### Calculated density of states near the Fermi level and degree of spin polarisation near the Fermi level for crystals with the Heusler structure

Here we look at 9 crystals with the Heusler structure. Their density of states near the Fermi level and degree of spin polarisation near the Fermi level were calculated with AM05 in Quantum ESPRESSO 7.5 and are given in the table. Before these calculations, the structures were relaxed with a different method, PBEsol. Unlike the other columns, the mean atomic mass is not calculated here but taken from the formula.

| crystal | DOS within 0.2 eV of the Fermi level (states/eV per atom) | mean atomic mass (u) | degree of spin polarisation (%) |
|---|---|---|---|
| VCo2Si | 1.12 | 49.2 | 3.74 |
| GaFe2Ru | 1.06 | 70.6 | 36.60 |
| GaFeCo2 | 0.33 | 60.9 | 36.66 |
| ZrGaCo2 | 0.57 | 69.7 | 44.60 |
| CoCu2Sn | 0.82 | 76.2 | 49.66 |
| Fe2RuPb | 1.17 | 105.0 | 52.53 |
| MnGaCo2 | 0.61 | 60.6 | 65.78 |
| CrCo2Si | 0.60 | 49.5 | 91.73 |
| CrGaCo2 | 1.09 | 59.9 | 94.07 |

The highest degree of spin polarisation near the Fermi level belongs to CrGaCo2 (94.07 %). The lowest degree of spin polarisation near the Fermi level belongs to VCo2Si (3.74 %). The mean atomic mass does not follow the degree of spin polarisation near the Fermi level in any obvious direction for this set.